For 15 crystals that contain tin, the density and volume per atom were calculated with PBE in VASP and collected in the table below. Mean atomic masses were taken from the composition given by each formula and were not part of the calculated results.

```
crystal                     density (g/cm³)  volume per atom (Å³)  mean atomic mass (u)
CsSnBr3 (cubic perovskite)              4.0                  41.0                 98.27
SnSe5 (P-6m2)                           5.8                  24.4                 85.59
Sn3PbS4 (Pm)                            5.6                  25.8                 86.45
GeSn3P (Pm-3m)                          4.9                  31.1                 91.95
SnCl (Pmmm)                             4.5                  28.1                 77.08
ZnSn2N2 (Ibam)                          6.2                  17.6                 66.16
Pt2SnSe3 (R-3m)                        10.1                  20.5                124.30
NbSnSe4 (P2/c)                          5.4                  27.1                 87.92
In2SnTe2 (P4/mmm)                       5.9                  34.0                120.71
RuSn (WC type)                         10.2                  17.9                109.89
TiSn2Te4 (P6mm)                         6.3                  29.9                113.67
W6Sn (R-3)                             17.3                  16.8                174.54
Si2Sn3 (P-6m2)                          5.8                  23.7                 82.46
Sr3SnO (Pm-3m)                          4.8                  27.8                 79.51
Sn3TeS2 (Cmmm)                          4.9                  31.1                 91.31
```

A larger volume per atom mostly went together with a lower density. Compared with Sr3SnO, In2SnTe2 had a larger volume per atom, 34.0 Å³ against 27.8 Å³, but a higher density, 5.9 g/cm³ against 4.8 g/cm³, contrary to the tendency. In2SnTe2 had a larger volume per atom than Sr3SnO and was still the denser of the two. This followed from its heavier atoms, 120.71 u on average against 79.51 u. No crystal in the table exceeded W6Sn in density, which came to 17.3 g/cm³, and none fell below CsSnBr3, at 4.0 g/cm³.